The minimum direct gap and volume per atom of 11 crystals that contain gallium were calculated with r2SCAN by means of the unnamed code. The values are reported in the table below.

```
crystal       structure  minimum direct gap (eV)  volume per atom (Å³)
Zn2GaNO2         Cmc2_1                      1.6                11.701
YGaIn2N4         I4/mmm                      0.9                12.470
Al3Ga2Sb2As3        R3m                      0.3                25.328
Ga2InAs3          I-4m2                      0.5                24.577
Ga2InAsP2          Imm2                      1.2                22.749
GaInN2           Pmn2_1                      0.7                13.337
GaIn3P4             R3m                      0.9                24.381
Al5Ga3N8             Pm                      3.8                10.768
AlGaInP3           Imm2                      1.9                22.074
Sc3GaO6              R3                      5.0                11.147
Al2Ga2SiO8         C2/m                      4.5                10.081
```

The volume per atom and the minimum direct gap are broadly related in the opposite sense, a larger volume per atom usually going with a smaller minimum direct gap. Comparison of Ga2InAsP2 with GaInN2 shows a departure from this pattern. The volume per atom of Ga2InAsP2 is larger (22.749 Å³ compared with 13.337 Å³), whereas its minimum direct gap is larger (1.2 eV compared with 0.7 eV). The values of the minimum direct gap extend from 0.3 eV, obtained for Al3Ga2Sb2As3, up to 5.0 eV, obtained for Sc3GaO6.